Listed here are the volume per atom, density of states near the Fermi level and density of 11 crystals of space group I4/mmm, each value calculated with PBEsol in VASP.

```
crystal   volume per atom (Å³)  DOS within 0.2 eV of the Fermi level (states/eV per atom)  density (g/cm³)
ZnAl2O4                  10.44                                                      0.089              4.2
Ag2PtH4                  10.46                                                      0.049              9.4
Zr3Hf2N5                 11.61                                                      0.315             10.0
Lu2CuO4                  11.64                                                      0.096              9.7
Zr5C2N3                  12.20                                                      0.269              7.1
La2FeO4                  13.01                                                      0.323              7.2
TiSn2N2O                 13.26                                                      0.340              6.9
Al5Ni2                   13.70                                                      0.329              4.4
CeCo2Si2                 14.65                                                      1.283              7.1
Cd3Te2S                  24.92                                                      0.246              6.9
RbCl3                    26.26                                                      1.475              3.0
```

In most pairs of crystals, the one with the higher density of states near the Fermi level also has the larger volume per atom. I note La2FeO4 and Cd3Te2S as one departure from the rule. The density of states near the Fermi level of La2FeO4 (0.323 states/eV per atom) is higher than that of Cd3Te2S (0.246 states/eV per atom), and still its volume per atom, 13.01 Å³, is smaller than 24.92 Å³. The volume per atom of RbCl3, 26.26 Å³, is the largest in the table, and that of ZnAl2O4, 10.44 Å³, is the smallest.